Ionisation energy, band gap, electron affinity and mean nearest-neighbour distance in films with (11-20) faces that contain phosphorus

The ionisation energy, band gap, electron affinity and mean nearest-neighbour distance of 10 films with (11-20) faces that contain phosphorus were calculated with PBE, using GPAW 26.7.0, and are collected in the table.

```
crystal           crystal structure                    film  ionisation energy (eV)  band gap (eV)  electron affinity (eV)  mean nearest-neighbour distance (Å)
BP(11-20)                      R-3m                   9.7 Å                    5.32           0.38                   4.940                               1.8260
InBP2(11-20)                    R3m                   7.4 Å                    4.99           0.60                   4.396                               2.0961
ZnSiAsP(11-20)                    –  8 Å, As at the surface                    4.96           0.15                   4.807                               2.3213
Al3InP4(11-20)                 P3m1                   9.9 Å                    5.54           1.63                   3.909                               2.3788
ScAl2P3(11-20)                P-6m2                   3.6 Å                    5.15           0.52                   4.635                               2.4155
Li3P(11-20)                P6_3/mmc                   6.3 Å                    4.08           0.99                   3.092                               2.4157
AlInAsP(11-20)                  R3m                  10.3 Å                    5.18           0.93                   4.243                               2.4590
AlInSbP(11-20)                  R3m                   6.5 Å                    5.07           0.44                   4.634                               2.4871
In2AsP(11-20)                  P3m1                   4.3 Å                    5.43           1.90                   3.531                               2.5397
In4BiSbP2(11-20)                  –  9 Å, Bi at the surface                    4.62           0.81                   3.816                               2.6438
```

For the majority of entries, a larger band gap is accompanied by a smaller electron affinity. Comparing BP(11-20) with ZnSiAsP(11-20) gives a counterexample. The band gap of BP(11-20) (0.38 eV) exceeds that of ZnSiAsP(11-20) (0.15 eV), while the electron affinity of BP(11-20) (4.940 eV) is larger than that of ZnSiAsP(11-20) (4.807 eV). In2AsP(11-20) has the largest band gap in the table (1.90 eV), and ZnSiAsP(11-20) the smallest band gap (0.15 eV).